Mean nearest-neighbour distance, work function and density of states near the Fermi level across films that contain nickel

The table collects PBE results from the unnamed code for the mean nearest-neighbour distance, work function and density of states near the Fermi level of 11 films that contain nickel.

```json
[
  {"crystal": "NiMoP2(10-10)", "crystal structure": "P6_3/mmc", "film": "14.5 Å", "mean nearest-neighbour distance (Å)": 2.324, "work function (eV)": 4.896, "DOS within 0.2 eV of the Fermi level (states/eV per atom)": 0.5},
  {"crystal": "NiPdSiGe(100)", "crystal structure": "Pmn2_1", "film": "8.4 Å", "mean nearest-neighbour distance (Å)": 2.353, "work function (eV)": 4.576, "DOS within 0.2 eV of the Fermi level (states/eV per atom)": 0.5},
  {"crystal": "VNi2Pd2Si2Ge(010)", "crystal structure": "–", "film": "12 Å, V at the surface", "mean nearest-neighbour distance (Å)": 2.389, "work function (eV)": 3.808, "DOS within 0.2 eV of the Fermi level (states/eV per atom)": 0.6},
  {"crystal": "Ni6MoSi6(10-11)", "crystal structure": "P6/mmm", "film": "11.0 Å", "mean nearest-neighbour distance (Å)": 2.343, "work function (eV)": 4.942, "DOS within 0.2 eV of the Fermi level (states/eV per atom)": 0.6},
  {"crystal": "LuNi2Ge2(100)", "crystal structure": "I4/mmm", "film": "6.0 Å", "mean nearest-neighbour distance (Å)": 2.436, "work function (eV)": 4.343, "DOS within 0.2 eV of the Fermi level (states/eV per atom)": 0.7},
  {"crystal": "LaNi2SiSn(100)", "crystal structure": "I4mm", "film": "6.4 Å", "mean nearest-neighbour distance (Å)": 2.441, "work function (eV)": 3.604, "DOS within 0.2 eV of the Fermi level (states/eV per atom)": 0.8},
  {"crystal": "FeNi2(001)", "crystal structure": "I4/mmm", "film": "21.2 Å", "mean nearest-neighbour distance (Å)": 2.489, "work function (eV)": 4.528, "DOS within 0.2 eV of the Fermi level (states/eV per atom)": 0.9},
  {"crystal": "FeCoNi(11-20)", "crystal structure": "P3m1", "film": "6.3 Å", "mean nearest-neighbour distance (Å)": 2.400, "work function (eV)": 4.319, "DOS within 0.2 eV of the Fermi level (states/eV per atom)": 1.2},
  {"crystal": "MnCo2Ni(110)", "crystal structure": "Pmm2", "film": "4.1 Å", "mean nearest-neighbour distance (Å)": 2.391, "work function (eV)": 4.715, "DOS within 0.2 eV of the Fermi level (states/eV per atom)": 1.2},
  {"crystal": "NiPt(101)", "crystal structure": "P4/mmm", "film": "8.7 Å", "mean nearest-neighbour distance (Å)": 2.621, "work function (eV)": 5.303, "DOS within 0.2 eV of the Fermi level (states/eV per atom)": 1.6},
  {"crystal": "Ni4Pd(10-11)", "crystal structure": "R-3m", "film": "8.9 Å", "mean nearest-neighbour distance (Å)": 2.442, "work function (eV)": 4.780, "DOS within 0.2 eV of the Fermi level (states/eV per atom)": 1.6}
]
```

The mean nearest-neighbour distance ranges from 2.324 Å for NiMoP2(10-10) to 2.621 Å for NiPt(101). The data show a broad trend in which the mean nearest-neighbour distance is larger where the density of states near the Fermi level is higher. The tendency does not hold for MnCo2Ni(110) and LaNi2SiSn(100). With a density of states near the Fermi level of 1.2 states/eV per atom, MnCo2Ni(110) exceeds LaNi2SiSn(100) (0.8 states/eV per atom) in this respect, but its mean nearest-neighbour distance of 2.391 Å is smaller than that of LaNi2SiSn(100), which is 2.441 Å.